Calculated values of density and minimum optical phonon frequency are given below for 10 crystals of space group I4/mmm. All were obtained with PBE using CP2K.

| crystal | density (g/cm³) | min. optical phonon at Γ (cm⁻¹) |
|---|---|---|
| Ca4Sb2O | 3.8 | 78 |
| LuNi2Ge2 | 9.1 | 69 |
| Sc2AlN3 | 4.1 | 53 |
| CeCo2Si2 | 6.8 | 155 |
| ZrGa3 | 7.1 | 113 |
| Al2Mo | 5.4 | 242 |
| C | 3.3 | 765 |
| Pt2Si | 14.6 | 133 |
| NbSi2 | 5.5 | 252 |
| BaAg2Se2 | 6.5 | 48 |

The highest density in the table is found for Pt2Si (14.6 g/cm³), the lowest for C (3.3 g/cm³). The values in the table give no indication of a clear link between the minimum optical phonon frequency and the density. When the 3 crystals that contain silicon are taken separately, their mean density is 9.0 g/cm³, against 5.6 g/cm³ for all others.